I ran PBE+D3 calculations in GPAW 26.7.0 for 6 crystals that contain selenium and collected their minimum direct gap and mean nearest-neighbour distance in the table below.

```
crystal   structure  minimum direct gap (eV)  mean nearest-neighbour distance (Å)
Sb2TeSe2       R-3m                      0.2                                 2.89
InSe       P6_3/mmc                      0.3                                 2.66
ZnCdSe2        P3m1                      0.7                                 2.50
Cd2SeS         P3m1                      0.8                                 2.56
Ga2SeS        P-3m1                      1.1                                 2.42
CaSe      rock salt                      3.0                                 2.96
```

Within this table, the minimum direct gap does not follow the mean nearest-neighbour distance in either direction. CaSe has the largest mean nearest-neighbour distance in the table, at 2.96 Å, and Ga2SeS the smallest mean nearest-neighbour distance, at 2.42 Å.